# Table of minimum optical phonon frequency, density of states near the Fermi level and maximum zone-centre phonon frequency without LO shift: crystals that contain hafnium

This table holds calculated minimum optical phonon frequency, density of states near the Fermi level and maximum zone-centre phonon frequency without LO shift for 9 crystals that contain hafnium. The method was PBE, and the program was the unnamed code. Mean atomic mass needs no calculation and is derived from the formula.

```
crystal,min. optical phonon at Γ (cm⁻¹),DOS within 0.2 eV of the Fermi level (states/eV per atom),"max. phonon at Γ, no LO shift (cm⁻¹)",mean atomic mass (u)
Hf2CuPt (P4/mmm),80.61,0.769,155,153.90
Hf2Cu (I4/mmm),122.58,0.512,156,140.18
HfSi (Cmmm),87.54,0.470,309,103.29
HfAl (WC type),148.79,1.121,289,102.74
HfTa3C4 (Pm-3m),147.63,0.286,647,96.17
ZrHfN (Pmn2_1),32.19,0.455,537,94.57
Zr2Hf2N3 (R3m),36.21,0.653,536,83.06
HfTa2Mo2C5 (C2/m),83.75,0.301,688,79.23
HfSi2 (I4/mmm),162.64,0.679,275,78.22
```

The density of states near the Fermi level is highest for HfAl and lowest for HfTa3C4. As a rule, though not in every case, the crystals with a higher maximum zone-centre phonon frequency without LO shift have a lower density of states near the Fermi level. HfAl and Hf2Cu go against this tendency. The maximum zone-centre phonon frequency without LO shift of HfAl is 289 cm⁻¹ and that of Hf2Cu is 156 cm⁻¹, but the density of states near the Fermi level of HfAl, 1.121 states/eV per atom, is higher than that of Hf2Cu, 0.512 states/eV per atom.